**Calculated densities of states near the Fermi level for crystals that contain nitrogen**

We calculated the densities of states near the Fermi level of 6 crystals that contain nitrogen. The method was r2SCAN. The program was Quantum ESPRESSO 7.5. The results are collected in the table below. Keep in mind how the structures were prepared. They were relaxed earlier with rev-vdW-DF2. The mean atomic mass is not a calculated result. It follows directly from the chemical formula.

```
crystal           mean atomic mass (u)  DOS within 0.2 eV of the Fermi level (states/eV per atom)
BN (WC type)                        12                                                       0.21
B2PN (P-3m1)                        17                                                       0.27
ScBN2 (P-6m2)                       21                                                       0.33
Al2PN (P-3m1)                       25                                                       0.28
NiBPN (P-6m2)                       29                                                       0.49
CoN2 (CdI2 type)                    29                                                       0.83
```

The mean atomic mass and the density of states near the Fermi level tend to move together. Where the mean atomic mass is higher, the density of states near the Fermi level is usually higher too. A few crystals may not follow this. The trend has exceptions, and Al2PN and ScBN2 are one example. Al2PN has a higher mean atomic mass than ScBN2 (25 u versus 21 u). Still, the density of states near the Fermi level of Al2PN is lower (0.28 states/eV per atom versus 0.33 states/eV per atom). Let us start with the density of states near the Fermi level. CoN2 has the highest density of states near the Fermi level in the table, at 0.83 states/eV per atom. BN has the lowest, at 0.21 states/eV per atom.